Crystals of space group P3m1 that contain aluminium: calculated elastic constant C33 and minimum optical phonon frequency

The elastic constant C33 and minimum optical phonon frequency of 9 crystals of space group P3m1 that contain aluminium were determined by PET-MAD-S 1.6 calculations in UPET and are presented below. The mean atomic mass listed in the table is derived from the composition rather than from the calculations.

```
crystal     C33 (GPa)  mean atomic mass (u)  min. optical phonon at Γ (cm⁻¹)
AlGa4BN6          478                 33.39                            83.12
LaAlInN3          337                 53.79                            79.87
Al4InBN6          426                 26.47                            75.74
Sc3Al2InN6        219                 32.31                            68.49
Ti2AlAg           193                 57.65                            63.28
NbAl2WN4          545                 48.34                            49.96
Al3Sb2As          114                 66.56                            48.84
AlGaIn4P6         148                 61.82                            37.37
TiTaAl2           268                 70.70                            17.51
```

The data indicate an inverse tendency: where the minimum optical phonon frequency is higher, the mean atomic mass is mostly lower. A counterexample is given by AlGa4BN6 and Al4InBN6. With a minimum optical phonon frequency of 83.12 cm⁻¹, AlGa4BN6 exceeds Al4InBN6 (75.74 cm⁻¹) in this respect, but its mean atomic mass, 33.39 u, is higher than the 26.47 u found for Al4InBN6. Of all entries, AlGa4BN6 shows the highest minimum optical phonon frequency, 83.12 cm⁻¹, whereas the minimum optical phonon frequency of TiTaAl2, 17.51 cm⁻¹, is the lowest. Calculations of this sort leave open whether all the crystals can be produced, as some of them have not been realised beyond theory.